## Comparison of crystals of space group Cmmm by minimum direct gap, formation energy and lattice parameter c

The minimum direct gap, formation energy and lattice parameter c of 10 crystals of space group Cmmm follow, all computed in VASP with LAK.

| crystal | minimum direct gap (eV) | formation energy (eV/atom) | c (Å) |
|---|---|---|---|
| SnSiO4 | 3.177 | -2.27 | 2.97 |
| ScAsO4 | 1.612 | -2.39 | 2.98 |
| TiSiO4 | 1.609 | -3.06 | 2.81 |
| ZrSiO4 | 2.035 | -3.09 | 2.99 |
| HfSiO4 | 2.656 | -3.20 | 2.97 |
| TaAlO4 | 2.491 | -3.24 | 3.01 |
| LaTaO4 | 3.229 | -3.39 | 3.32 |
| YTaO4 | 3.265 | -3.52 | 3.25 |
| LuTaO4 | 3.249 | -3.52 | 3.22 |
| ScTaO4 | 3.153 | -3.53 | 3.15 |

Sorting by minimum direct gap roughly sorts by lattice parameter c too: the larger the minimum direct gap, the larger the lattice parameter c, on the whole. Compare SnSiO4 with TaAlO4: the minimum direct gap of SnSiO4 is larger at 3.177 eV (against 2.491 eV), but its lattice parameter c of 2.97 Å is smaller than the 3.01 Å of TaAlO4. Going down the group, each step increases the minimum direct gap: TiSiO4 1.609 eV, ZrSiO4 2.035 eV, HfSiO4 2.656 eV. Splitting the table gives a mean minimum direct gap of 3.077 eV for the 5 crystals that contain tantalum and 2.218 eV for the rest.